**Table of minimum direct gap, formation energy and volume per atom for crystals that contain nitrogen**

For 10 crystals that contain nitrogen, minimum direct gap, formation energy and volume per atom were computed with r2SCAN, using the unnamed plane-wave code, and are collected below. The mean atomic mass follows from the formula alone and is not an output of the runs.

```
crystal,structure,minimum direct gap (eV),formation energy (eV/atom),mean atomic mass (u),volume per atom (Å³)
SiGe3Sn2N8,Cm,1.61,-0.09,42.5,10.727
GaIn3N4,Cm,0.33,-0.19,58.8,14.475
AlIn5N6,Pmm2,0.28,-0.30,57.1,14.619
ScGa2N3,P3m1,2.49,-0.98,37.7,12.383
ScAlInN3,P3m1,2.19,-1.07,38.1,10.762
AlBN2,Pmc2_1,5.23,-1.21,16.5,8.043
ScAl2GaN4,Pm,3.88,-1.38,28.1,11.603
Sc3InN4,Pm-3m,1.11,-1.58,38.2,11.721
Y3Sc2InN6,P3m1,1.49,-1.66,46.3,13.206
Sc7AlN8,Fmm2,1.73,-1.96,28.4,12.953
```

The largest minimum direct gap in the table belongs to AlBN2 (5.23 eV), the smallest minimum direct gap to AlIn5N6 (0.28 eV). Set side by side, minimum direct gap and mean atomic mass mostly run against each other, a larger minimum direct gap going with a lower mean atomic mass. An exception is SiGe3Sn2N8 against Sc3InN4. Its minimum direct gap is larger (1.61 eV against 1.11 eV), yet its mean atomic mass is higher (42.5 u against 38.2 u).